This page gathers density of states near the Fermi level, density and volume per atom for 17 crystals of two elements. None of these numbers are measured. They come from r2SCAN calculations run in VASP. The mean atomic mass does not come out of the calculations but follows from the chemical formula.

| crystal | structure | mean atomic mass (u) | DOS within 0.2 eV of the Fermi level (states/eV per atom) | density (g/cm³) | volume per atom (Å³) |
|---|---|---|---|---|---|
| Ge3Sn | R3m | 84.1 | 0.0 | 5.396 | 25.9 |
| IrPb | P6/mmm | 199.7 | 0.3 | 15.443 | 21.5 |
| InP | NiAs type | 72.9 | 0.3 | 5.736 | 21.1 |
| AlP | P6_3/mmc | 29.0 | 0.1 | 2.461 | 19.6 |
| Au5Sn | R32 | 183.9 | 0.3 | 16.578 | 18.4 |
| Ge3C | P2_1/m | 57.5 | 0.2 | 5.449 | 17.5 |
| Al3Ag | P-6m2 | 47.2 | 0.3 | 4.813 | 16.3 |
| NbMo3 | Cmmm | 95.2 | 0.5 | 9.765 | 16.2 |
| Ti4W5 | P-3m1 | 123.4 | 1.2 | 12.754 | 16.1 |
| Al7Cu | C2/m | 31.6 | 0.4 | 3.435 | 15.3 |
| Al5Ni | C2/m | 32.3 | 0.4 | 3.696 | 14.5 |
| PtIr7 | Cmmm | 192.6 | 1.0 | 22.185 | 14.4 |
| Ni2Pd | P-3m1 | 74.6 | 1.2 | 10.093 | 12.3 |
| Al3Ni4 | I4/mmm | 45.1 | 0.6 | 6.314 | 11.9 |
| MnCo | CsCl type | 56.9 | 0.8 | 8.232 | 11.5 |
| FeNi3 | I4/mmm | 58.0 | 0.6 | 8.878 | 10.8 |
| MoN | rock salt | 55.0 | 0.8 | 8.999 | 10.1 |

If you compare pairs of crystals, the one with the higher density of states near the Fermi level mostly has the smaller volume per atom. The tendency does not hold for Ti4W5 and Al3Ni4. The density of states near the Fermi level of Ti4W5 is 1.2 states/eV per atom and that of Al3Ni4 is 0.6 states/eV per atom, but the volume per atom of Ti4W5 (16.1 Å³) is larger than that of Al3Ni4 (11.9 Å³).

Among these crystals, Ge3Sn has the largest volume per atom (25.9 Å³) and MoN the smallest (10.1 Å³). The 4 crystals that contain nickel have a mean volume per atom of 12.4 Å³. For the others the mean is 17.2 Å³.